The densities of states near the Fermi level of 8 crystals that contain lead were obtained from LDA calculations run in GPAW, and the results are tabulated here. Before these calculations, all structures had been relaxed with rev-vdW-DF2. The mean atomic mass in the table was not a result of the calculations but followed from the formula.

| crystal | DOS within 0.2 eV of the Fermi level (states/eV per atom) | mean atomic mass (u) |
|---|---|---|
| Si3GePb2C4 (P3m1) | 0.152 | 62 |
| SnPbH8 (Amm2) | 0.155 | 33 |
| Si3Ge2PbC2 (P3m1) | 0.179 | 58 |
| SnPbSe3 (P3m1) | 0.252 | 113 |
| CuPbO2 (P4/nmm) | 0.260 | 76 |
| SiSnPbC (P3m1) | 0.311 | 92 |
| SnPbSbF (Amm2) | 0.417 | 117 |
| Ge2Pb2Se3S3 (C2/m) | 0.421 | 89 |

Of the crystals in the table, Ge2Pb2Se3S3 had the highest density of states near the Fermi level, at 0.421 states/eV per atom, and Si3GePb2C4 the lowest, at 0.152 states/eV per atom. In most cases, a higher mean atomic mass went with a higher density of states near the Fermi level. The tendency did not hold for SnPbSe3 and Ge2Pb2Se3S3. SnPbSe3 had a mean atomic mass of 113 u and a density of states near the Fermi level of 0.252 states/eV per atom, while Ge2Pb2Se3S3 had 89 u and 0.421 states/eV per atom, so the higher mean atomic mass came with the lower density of states near the Fermi level. These calculations did not establish that all of the crystals can be made. Some of them have been described only on paper.